**Calculated values of volume per atom and formation energy across crystals of space group Im-3m that contain oxygen**

We compute the volume per atom and formation energy of 9 crystals of space group Im-3m that contain oxygen with SevenNet-0, using SevenNet 0.13.0, and collect the results in the table below.

| crystal | volume per atom (Å³) | formation energy (eV/atom) |
|---|---|---|
| Ba4Sn3PbO12 | 15.142 | -2.0967 |
| Ba4ZrSn3O12 | 14.858 | -2.5057 |
| Ba4HfSn3O12 | 14.719 | -2.5400 |
| Ba4TiSn3O12 | 14.276 | -2.4556 |
| Ba3CaTi4O12 | 12.794 | -3.1173 |
| Na4Ta3NbO12 | 12.693 | -2.6092 |
| BaCa3Ti4O12 | 12.097 | -3.1166 |
| La3YAl4O12 | 10.874 | -3.3088 |
| LaY3Al4O12 | 10.472 | -3.2550 |

- The formation energy and the volume per atom follow a common trend: where the formation energy is higher, the volume per atom is usually larger too.
- The trend does not hold for Ba4TiSn3O12 and Ba4ZrSn3O12. Although the formation energy of Ba4TiSn3O12 is higher (-2.4556 eV/atom against -2.5057 eV/atom), its volume per atom is smaller (14.276 Å³ against 14.858 Å³).
- Of all entries, Ba4Sn3PbO12 shows the largest volume per atom, at 15.142 Å³, while LaY3Al4O12 shows the smallest volume per atom, at 10.472 Å³.

These calculations do not show whether all of these crystals can be made, and some of them exist only on paper.